Here you find 14 crystals of space group Amm2 that contain oxygen with their density and band gap, each calculated with r2SCAN+rVV10 in VASP.

| crystal | density (g/cm³) | band gap (eV) |
|---|---|---|
| NaTa2AgO6 | 7.95 | 2.617 |
| CsNaTa2O6 | 7.76 | 2.823 |
| RbNaTa2O6 | 7.44 | 2.626 |
| BaTi2PbO6 | 7.06 | 2.522 |
| KNaTa2O6 | 6.93 | 2.680 |
| NaLiTa2O6 | 6.61 | 3.040 |
| Y3BiSe2O4 | 6.58 | 2.176 |
| CdSn3O4 | 6.58 | 0.000 |
| ZnSn3O4 | 5.90 | 0.873 |
| WMo3O12 | 5.64 | 0.402 |
| CrWO6 | 5.13 | 1.203 |
| BaCaTi2O6 | 5.03 | 2.391 |
| CrTeO6 | 4.45 | 0.000 |
| CrMoO6 | 3.66 | 1.618 |

Only one element changes in KNaTa2O6 2.680 eV, RbNaTa2O6 2.626 eV, CsNaTa2O6 2.823 eV, moving down its group, yet the band gap goes up at some steps and down at others. Sort the table by density, and the band gap mostly increases along with it. CdSn3O4 does not fit this tendency: its density is higher than that of BaCaTi2O6 (6.58 g/cm³ against 5.03 g/cm³), yet its band gap is smaller, 0.000 eV against 2.391 eV. NaTa2AgO6 and NaLiTa2O6 also break the trend: NaTa2AgO6 has the higher density (7.95 g/cm³ against 6.61 g/cm³), yet its band gap is smaller (2.617 eV against 3.040 eV).